### Computed substitution energy and distance to the site's neighbours for point defects in crystals that contain germanium

The values below are calculated with PBE in CP2K and cover the substitution energy and distance to the site's neighbours of 7 point defects in crystals that contain germanium.

| crystal | crystal structure | defect | substitution energy (eV) | mean distance to neighbours (Å) |
|---|---|---|---|---|
| Si5Ge | P3m1 | Al-doped, cell of 36 atoms | 0.650 | 2.4308 |
| SiGe3 | P6_3mc | B-doped, −1.6% biaxial strain in the (0001) plane, cell of 32 atoms | 0.395 | 2.1300 |
| GeSe2 | – | Zr-doped, sheet, cell of 36 atoms | −3.118 | 2.7146 |
| Ge | P6_3/mmc | B-doped, cell of 32 atoms | 1.117 | 2.1938 |
| Si3Ge5 | P3m1 | Al-doped, cell of 32 atoms | 0.329 | 2.4544 |
| Si2Ge | Cm | As-doped, cell of 24 atoms | 0.497 | 2.4935 |
| GeSn | zinc blende | Ga-doped, cell of 32 atoms | −0.092 | 2.5283 |

The distance to the site's neighbours ranges from 2.1300 Å for B-doped SiGe3 to 2.7146 Å for Zr-doped GeSe2. The substitution energy mostly decreases as the distance to the site's neighbours increases: a larger distance to the site's neighbours usually comes with a lower substitution energy. The tendency does not hold for Al-doped Si5Ge and B-doped SiGe3. With a distance to the site's neighbours of 2.4308 Å, Al-doped Si5Ge exceeds B-doped SiGe3 (2.1300 Å) in this respect, but its substitution energy of 0.650 eV is higher than that of B-doped SiGe3, which is 0.395 eV.